For 17 crystals that contain hafnium, we calculated the densities of states near the Fermi level with MS2, using VASP, and gathered the results in the table. For the geometry, an earlier relaxation with PBE was used. Mean atomic masses need no calculations of this kind, since the formula fixes them.

\begin{tabular}{lrr}
\hline
crystal & mean atomic mass (u) & DOS within 0.2 eV of the Fermi level (states/eV per atom) \\
\hline
ScHfN2F (P-6m2) & 54.1 & 0.26 \\
HfTi3Si4 (Pm) & 54.3 & 0.27 \\
ZrHfNbN3 (Imm2) & 67.4 & 0.32 \\
Hf3Ti2N5 (Immm) & 70.1 & 0.38 \\
HfNi2Si2 (I4/mmm) & 70.4 & 0.52 \\
Hf3V2N5 (Immm) & 70.7 & 0.30 \\
Hf2NbMoC4 (R3m) & 74.2 & 0.31 \\
ZrHfN2 (P-6m2) & 74.4 & 0.27 \\
HfNbN2 (I4\_1/amd) & 74.9 & 0.44 \\
Hf2Ti2CN (Pm) & 79.8 & 0.53 \\
HfSiSnC (Pmm2) & 84.3 & 0.71 \\
ZrHfNiP (P2\_1/m) & 89.8 & 0.70 \\
HfMoC (P3m1) & 95.5 & 0.56 \\
HfTaN2 (P-6m2) & 96.9 & 0.32 \\
CsHf2P2 (I4/mmm) & 110.4 & 0.46 \\
Hf4PtSi3 (Pm) & 124.2 & 0.56 \\
Hf2Nb3 (Fmmm) & 127.1 & 1.57 \\
\hline
\end{tabular}

Of all the crystals here, Hf2Nb3 has the highest density of states near the Fermi level (1.57 states/eV per atom) and ScHfN2F the lowest (0.26 states/eV per atom). Here density of states near the Fermi level and mean atomic mass go hand in hand. Where the density of states near the Fermi level is higher, the mean atomic mass is usually higher too. Not every crystal fits. HfNi2Si2 has a density of states near the Fermi level of 0.52 states/eV per atom and HfTaN2 one of 0.32 states/eV per atom, so the density of states near the Fermi level of HfNi2Si2 is higher. Yet the mean atomic mass of HfNi2Si2 is lower: 70.4 u against 96.9 u. A further case involves ZrHfNbN3 and ZrHfN2: although ZrHfNbN3 has the higher density of states near the Fermi level, 0.32 states/eV per atom to the 0.27 states/eV per atom of ZrHfN2, the mean atomic mass of ZrHfNbN3 is lower, 67.4 u against 74.4 u. On average, the density of states near the Fermi level is 0.35 states/eV per atom for the 8 crystals that contain nitrogen and 0.63 states/eV per atom for the others. Not all of these crystals are necessarily real. Calculations of this kind do not show which ones can be made, and a few exist only on paper.